**Point defects in crystals that contain aluminium and their calculated distance to the site's neighbours and change in volume per atom**

Collected here are the distance to the site's neighbours and change in volume per atom of 9 point defects in crystals that contain aluminium. None of the values is taken from experiment, since each was obtained in a PET-OMat-S+D3(BJ) calculation with UPET.

| crystal | crystal structure | defect | mean distance to neighbours (Å) | change in volume (%) |
|---|---|---|---|---|
| AlGa2As3 | P3m1 | 16.7% Bi | 2.6835 | 6.18 |
| TaNbAl2O8 | Cm | 4.17% P | 2.3840 | 1.67 |
| AlGaPN | P3m1 | Ge-doped, cell of 32 atoms | 2.1648 | 1.19 |
| Al5In2As4P3 | R3m | Si-doped, cell of 42 atoms | 2.4356 | 0.76 |
| AlGaSbAs | Pmm2 | 25% Ti, −3% biaxial strain in the (001) plane | 2.5684 | 0.75 |
| AlGa2InO6 | R3 | Ge-doped, cell of 40 atoms | 1.9392 | 0.68 |
| ScAl3O6 | R3 | Zr-doped, cell of 40 atoms | 2.1155 | 0.34 |
| Al4TeSe2S | P3m1 | 25% Sn, +0.75% biaxial strain in the (0001) plane | 2.6907 | 0.27 |
| MgAl2Se2S2 | R-3m | P-doped, −2.4% biaxial strain in the (0001) plane, cell of 28 atoms | 2.3192 | -1.79 |

The distance to the site's neighbours of Al4TeSe2S with 25% Sn, 2.6907 Å, is the largest in the set, whereas that of Ge-doped AlGa2InO6, 1.9392 Å, is the smallest. No evident connection between the change in volume per atom and the distance to the site's neighbours can be read from the table.